Calculated maximum atomic spin moments of crystals of space group Cm

Listed are 8 crystals of space group Cm together with their maximum atomic spin moments. The values were calculated in VASP 6.6.1 with PBEsol+U. Relaxation of the crystal structures had been carried out beforehand with PBE. No calculation enters the mean atomic mass, which is determined by the formula of each crystal.

| crystal | max. spin moment of an atom (μB) | mean atomic mass (u) |
|---|---|---|
| Zn5CuO6 | 0.55 | 40.54 |
| Zn5CoO6 | 2.68 | 40.15 |
| Zn5FeO6 | 3.76 | 39.89 |
| MnFeSb2O6 | 4.33 | 45.03 |
| MnFeAs2O6 | 4.37 | 35.66 |
| MnZn5O6 | 4.57 | 39.82 |
| MnFeP2O6 | 4.64 | 26.87 |
| KEuAl2Au2 | 6.75 | 106.49 |

The maximum atomic spin moment does not appear to follow the mean atomic mass in any systematic way for the crystals listed here. The mean atomic mass hardly distinguishes Zn5CuO6 (40.54 u) from MnZn5O6 (39.82 u), whereas the maximum atomic spin moment does, being 0.55 μB for the former and 4.57 μB for the latter.

Separating the 4 crystals that contain zinc from the others gives mean maximum atomic spin moment values of 2.89 μB and 5.02 μB respectively. At the upper end of the maximum atomic spin moment values stands KEuAl2Au2, with 6.75 μB. At the lower end stands Zn5CuO6, with 0.55 μB. Whether each of these crystals can actually be synthesized is not shown by such calculations. Some are known only as hypothetical structures.